## Table of volume per atom and density for crystals of two elements

Here are volume per atom and density for 14 crystals of two elements. The calculations used revPBE+D3(BJ) and were carried out in the unnamed plane-wave code. The column of mean atomic mass comes from the chemical formula alone.

```
crystal    structure  volume per atom (Å³)  mean atomic mass (u)  density (g/cm³)
CdSe        wurtzite                 28.25                 95.69             5.62
NaI        rock salt                 32.44                 74.95             3.84
AlN        rock salt                  8.12                 20.49             4.19
GaSe        P6_3/mmc                 23.96                 74.35             5.15
BaS        rock salt                 32.14                 84.70             4.38
AlAs     zinc blende                 22.37                 50.95             3.78
TiN        rock salt                  9.17                 30.94             5.60
TiC        rock salt                  9.73                 29.94             5.11
LaSe       rock salt                 27.12                108.94             6.67
YSb        rock salt                 28.37                105.33             6.17
NiPt          P4/mmm                 12.80                126.89            16.46
GaAs        wurtzite                 22.54                 72.32             5.33
PbSe       rock salt                 28.52                143.09             8.33
CdS      zinc blende                 24.85                 72.23             4.83
```

The densities mostly follow the mean atomic masses. A crystal with a higher mean atomic mass usually has a higher density. NaI and TiN are one exception to this. The mean atomic mass of NaI is higher (74.95 u against 30.94 u). Its density is lower (3.84 g/cm³ against 5.60 g/cm³). Compared with TiN, the crystal NaI has heavier atoms and a lower density. More room per atom explains this. The volumes per atom are 32.44 Å³ for NaI and 9.17 Å³ for TiN. The density ranges from 3.78 g/cm³ for AlAs to 16.46 g/cm³ for NiPt.